For 11 crystals that contain zinc, the density, effective electron mass, mean nearest-neighbour distance and band gap have been calculated with SCAN, using VASP. The results are collected in the table below.

```json
[
  {"crystal": "RbZn2BH2O3", "structure": "R32", "density (g/cm³)": 3.7, "electron mass (mₑ)": 0.69, "mean nearest-neighbour distance (Å)": 1.630, "band gap (eV)": 4.672},
  {"crystal": "RbZn2BO3F2", "structure": "R32", "density (g/cm³)": 3.7, "electron mass (mₑ)": 0.52, "mean nearest-neighbour distance (Å)": 1.767, "band gap (eV)": 3.967},
  {"crystal": "ZnSnO3", "structure": "C2/m", "density (g/cm³)": 6.1, "electron mass (mₑ)": 0.24, "mean nearest-neighbour distance (Å)": 1.968, "band gap (eV)": 1.942},
  {"crystal": "ZnGa4CdO8", "structure": "F-43m", "density (g/cm³)": 6.4, "electron mass (mₑ)": 0.24, "mean nearest-neighbour distance (Å)": 2.000, "band gap (eV)": 2.580},
  {"crystal": "ZnCdSn2O6", "structure": "Cm", "density (g/cm³)": 6.5, "electron mass (mₑ)": 0.21, "mean nearest-neighbour distance (Å)": 2.019, "band gap (eV)": 1.413},
  {"crystal": "CsZnF3", "structure": "cubic perovskite", "density (g/cm³)": 5.7, "electron mass (mₑ)": 0.42, "mean nearest-neighbour distance (Å)": 2.278, "band gap (eV)": 4.487},
  {"crystal": "ZnAlPS", "structure": "R3m", "density (g/cm³)": 3.2, "electron mass (mₑ)": 0.37, "mean nearest-neighbour distance (Å)": 2.312, "band gap (eV)": 2.550},
  {"crystal": "ZnS", "structure": "wurtzite", "density (g/cm³)": 4.2, "electron mass (mₑ)": 0.20, "mean nearest-neighbour distance (Å)": 2.325, "band gap (eV)": 2.780},
  {"crystal": "ZnBeSn2As4", "structure": "I-42m", "density (g/cm³)": 5.4, "electron mass (mₑ)": 0.12, "mean nearest-neighbour distance (Å)": 2.384, "band gap (eV)": 0.309},
  {"crystal": "ZnSe", "structure": "P6_422", "density (g/cm³)": 5.9, "electron mass (mₑ)": 0.10, "mean nearest-neighbour distance (Å)": 2.487, "band gap (eV)": 1.173},
  {"crystal": "K4ZnP2", "structure": "R-3m", "density (g/cm³)": 2.0, "electron mass (mₑ)": 0.29, "mean nearest-neighbour distance (Å)": 2.819, "band gap (eV)": 1.327}
]
```

On the whole, band gap and effective electron mass move in the same direction across the table, although individual crystals depart from this. The comparison of ZnS with K4ZnP2 runs against this tendency. Although the band gap of ZnS is larger, at 2.780 eV compared with 1.327 eV, its effective electron mass of 0.20 mₑ is smaller than the 0.29 mₑ of K4ZnP2. Taking separately the 3 crystals that contain tin, one obtains a mean band gap of 1.221 eV. The other crystals give a mean of 2.942 eV. At the upper end of the range, RbZn2BH2O3 reaches a band gap of 4.672 eV. At the lower end stands ZnBeSn2As4, with 0.309 eV.

These calculations leave open whether all of the crystals can actually be made, and some of them have so far existed only on paper.